For 11 crystals of space group Cm, the table gives the minimum direct gaps as calculated with r2SCAN+D4 using the unnamed plane-wave code. Structural relaxation preceded these calculations and used r2SCAN. Mean atomic masses come from the chemical formulas, not from the calculations.

| crystal | mean atomic mass (u) | minimum direct gap (eV) |
|---|---|---|
| In5As4P | 90.48 | 0.3 |
| Cd6TeSe2S3 | 88.02 | 0.9 |
| AlIn5As6 | 87.55 | 0.4 |
| Ga7Sb4As3 | 85.70 | 0.2 |
| ZnGaAgSe3 | 79.98 | 0.6 |
| ZnGaCuSe3 | 72.59 | 0.4 |
| Ga5As4P | 67.93 | 1.2 |
| Al4GaAs5 | 55.23 | 2.2 |
| AlGa2In2P5 | 55.09 | 1.8 |
| CaMg3Se4 | 53.61 | 3.2 |
| Al5As4P | 46.56 | 2.3 |

The minimum direct gap mostly falls as the mean atomic mass rises across the table. Cd6TeSe2S3 has a higher mean atomic mass than ZnGaCuSe3 (88.02 u against 72.59 u). Its minimum direct gap, at 0.9 eV, is nevertheless larger than the 0.4 eV of ZnGaCuSe3. The minimum direct gap ranges from 0.2 eV for Ga7Sb4As3 to 3.2 eV for CaMg3Se4.